## Survey of minimum direct gap and mean nearest-neighbour distance across films that contain indium

For 21 films that contain indium, the minimum direct gap and mean nearest-neighbour distance were calculated with PBE using VASP, and the results are collected in the table below.

```
crystal             crystal structure                    film  minimum direct gap (eV)  mean nearest-neighbour distance (Å)
InSb(10-10)                  wurtzite                   4.0 Å                    1.306                                2.851
Al2GaIn2Sb5(11-20)                R3m                   4.5 Å                    1.340                                2.704
GaInSb2(11-20)                    R3m                   4.5 Å                    1.289                                2.701
Al4InSb5(11-20)                   R3m                   4.5 Å                    1.468                                2.666
InAs(110)                 zinc blende                  10.9 Å                    0.582                                2.665
In3As2P(110)                        –  13 Å, P at the surface                    0.491                                2.622
AlIn4As5(11-20)                   R3m                   8.6 Å                    0.945                                2.601
GaInAs2(11-20)                   P3m1                   8.4 Å                    1.112                                2.519
GaInP2(11-20)                     R3m                   6.1 Å                    0.820                                2.412
In3SbAsN(11-20)                  P3m1                   4.2 Å                    1.296                                2.408
AlInP2(11-20)                     R3m                   8.1 Å                    1.751                                2.405
Al2InP3(11-20)                   P3m1                   6.0 Å                    0.681                                2.385
In2TeC(11-20)                     R3m                   6.0 Å                    0.357                                2.360
YScInN3(010)                     Imm2                   9.5 Å                    1.427                                2.279
Sc4InN5(010)                     Immm                   9.1 Å                    0.789                                2.221
LuInO3(100)                      C2/m                  17.5 Å                    2.209                                2.149
Sc3Al2InN6(11-20)                   –  9 Å, In at the surface                    0.594                                2.094
In2O3(0001)                      R-3c                   7.4 Å                    1.509                                2.090
AlGaInN3(11-20)                  P3m1                   9.9 Å                    0.982                                1.929
InAlN2(11-20)                    P3m1                   5.0 Å                    0.653                                1.915
GaInCu2O4(11-20)                P-3m1                   4.8 Å                    0.317                                1.884
```

Of the crystals listed, LuInO3(100) has the largest minimum direct gap, at 2.209 eV, and GaInCu2O4(11-20) the smallest minimum direct gap, at 0.317 eV. In this table the mean nearest-neighbour distance and the minimum direct gap vary without any obvious connection to one another. Al4InSb5(11-20) and InAs(110) have almost the same mean nearest-neighbour distance (2.666 Å and 2.665 Å) but a clearly different minimum direct gap (1.468 eV and 0.582 eV).